**Crystals that contain antimony and their Poisson's ratio and formation energy**

The table below lists 12 crystals that contain antimony with their Poisson's ratio and formation energy. All values were calculated with MACE-MPA-0 in MACE 0.3.16.

\begin{tabular}{lrr}
\hline
crystal & Poisson's ratio & formation energy (eV/atom) \\
\hline
Cs2NbSbO6 (Fm-3m) & 0.2156 & -1.87 \\
Fe2SbAsS2 (Pc) & 0.2184 & -0.38 \\
Y3SbP2 (Immm) & 0.2326 & -1.43 \\
TaSbO5 (Cc) & 0.2358 & -2.23 \\
Y3Sb2P (Immm) & 0.2404 & -1.28 \\
ReMoSbS2 (Pm) & 0.2468 & -0.37 \\
Ga5SbAs2P2 (R3m) & 0.2786 & -0.31 \\
Al2Ga6SbAs7 (P3m1) & 0.2987 & -0.35 \\
Mg6Sb3As (R-3m) & 0.3120 & -0.32 \\
Al3InSbAs3 (R3m) & 0.3207 & -0.32 \\
GaB3SbP3 (R3m) & 0.3314 & 0.01 \\
MgGeSbAs (Ama2) & 0.3934 & -0.12 \\
\hline
\end{tabular}

GaB3SbP3 comes out on top in formation energy, at 0.01 eV/atom, while TaSbO5 sits at the bottom with -2.23 eV/atom. On the whole, a higher formation energy goes with a higher Poisson's ratio in this table. Expect some exceptions. An example that breaks the pattern: Fe2SbAsS2 (formation energy -0.38 eV/atom, Poisson's ratio 0.2184) and TaSbO5 (formation energy -2.23 eV/atom, Poisson's ratio 0.2358). Although the formation energy of Fe2SbAsS2 is higher, its Poisson's ratio is lower. The mean formation energy is -0.30 eV/atom for the 6 crystals that contain arsenic and -1.20 eV/atom for all others.